For 10 crystals of space group P6_3/mmc, the table lists density and volume per atom as calculated at the PBEsol level in VASP 6.6.1. I did not calculate the mean atomic mass. It follows from the chemical formula.

| crystal | density (g/cm³) | volume per atom (Å³) | mean atomic mass (u) |
|---|---|---|---|
| KLiO2 | 2.454 | 13.20 | 19.5 |
| LiScO2 | 2.809 | 12.40 | 21.0 |
| ScAl3C3 | 3.335 | 11.52 | 23.1 |
| RbLiTe2 | 3.946 | 36.57 | 86.9 |
| LuAl3 | 5.855 | 18.15 | 64.0 |
| PbSe | 6.806 | 34.91 | 143.1 |
| CuAu2Sn3 | 10.697 | 21.05 | 135.6 |
| Pd | 12.134 | 14.56 | 106.4 |
| Ta3Sn | 14.897 | 18.44 | 165.4 |
| NbPt3 | 18.317 | 15.37 | 169.5 |

Of all entries, NbPt3 shows the highest density (18.317 g/cm³) and KLiO2 the lowest (2.454 g/cm³). Crystals with a higher density mostly have a higher mean atomic mass as well.

Pd goes against this. Its density is higher than that of PbSe (12.134 g/cm³ against 6.806 g/cm³), yet its mean atomic mass is lower (106.4 u against 143.1 u). The volume per atom of PbSe is 34.91 Å³, compared with 14.56 Å³ for Pd. Since density is mass per volume, this extra room more than makes up for the heavier atoms of PbSe, and PbSe ends up the less dense of the two.